Comparing maximum gap near the Fermi level, outward shift of the neighbours and maximum shift of a host atom in point defects in crystals that contain potassium

Let me start with what is in the table: 9 point defects in crystals that contain potassium and their maximum gap near the Fermi level, outward shift of the neighbours and maximum shift of a host atom, each value from a VASP calculation with PBEsol.

| crystal | crystal structure | defect | max. gap near the Fermi level (eV) | mean outward shift of neighbours (Å) | max. shift of a host atom (Å) |
|---|---|---|---|---|---|
| KLiBi2O6 | R3 | Li-on-Bi antisite (site 2 of 2), cell of 30 atoms | 0.985 | −0.36 | 1.537 |
| Rb2KAu3Sb2 | R-3m | Au vacancy, cell of 31 atoms | 0.481 | 0.33 | 0.514 |
| K3Au3Sb2 | R-3m | K vacancy (14-fold site), cell of 31 atoms | 0.763 | −0.06 | 0.511 |
| KReO4 | I4_1/a | O vacancy, cell of 23 atoms | 1.977 | 0.16 | 0.345 |
| KNaMg2As2 | P4mm | K vacancy, cell of 23 atoms | 1.026 | −0.11 | 0.303 |
| K2PdCl4 | P4/mmm | Cl vacancy, cell of 27 atoms | 1.634 | 0.11 | 0.215 |
| RbKSn2O3 | R-3m | K vacancy, cell of 27 atoms | 1.272 | 0.17 | 0.174 |
| K2Se | I4/mmm | Se vacancy, +1.5% biaxial strain in the (001) plane, cell of 23 atoms | 1.401 | 0.11 | 0.108 |
| K2SiF6 | Fm-3m | F vacancy, cell of 35 atoms | 4.751 | −0.07 | 0.065 |

Nothing in the table has a maximum shift of a host atom above that of the Li-on-Bi antisite in KLiBi2O6, 1.537 Å, or below that of the F vacancy in K2SiF6, 0.065 Å. On the whole, maximum shift of a host atom and maximum gap near the Fermi level pull in opposite directions, in the sense that crystals whose maximum shift of a host atom is larger mostly have a smaller maximum gap near the Fermi level. Take the O vacancy in KReO4 and the K vacancy in RbKSn2O3, though. The maximum shift of a host atom of the O vacancy in KReO4 is larger, 0.345 Å to 0.174 Å, but its maximum gap near the Fermi level, at 1.977 eV, is larger than the 1.272 eV of the K vacancy in RbKSn2O3. Here's one grouping: 3 crystals that contain oxygen, with a mean maximum shift of a host atom of 0.685 Å, and the others, with a mean of 0.286 Å.